### Computed mean nearest-neighbour distance and bulk modulus for crystals of space group Pm

Calculated mean nearest-neighbour distance and bulk modulus for 12 crystals of space group Pm follow. Method: SevenNet-0, program: SevenNet 0.13.0.

| crystal | mean nearest-neighbour distance (Å) | bulk modulus (GPa) |
|---|---|---|
| Cs2PNO6 | 1.72 | 13.96 |
| Ni8SiGe7 | 2.36 | 135.66 |
| CoPtRu2Si4 | 2.39 | 193.00 |
| Zr2TaWSi4 | 2.57 | 165.91 |
| Ti3Al5Co4 | 2.53 | 137.90 |
| ZrHfTi2Si4 | 2.54 | 139.66 |
| Mg6Zn3CdO10 | 2.14 | 151.83 |
| Ni4Pt2Si5Ge | 2.37 | 151.79 |
| CsK3Ag2Bi2 | 3.28 | 12.75 |
| CoNi2IrSi4 | 2.33 | 174.83 |
| Cd4Te2SeS | 2.68 | 36.90 |
| La2LuScO6 | 2.20 | 132.84 |

Sorting by bulk modulus gives no recognisable pattern in mean nearest-neighbour distance. Of all entries, CsK3Ag2Bi2 shows the largest mean nearest-neighbour distance (3.28 Å) and Cs2PNO6 the smallest (1.72 Å).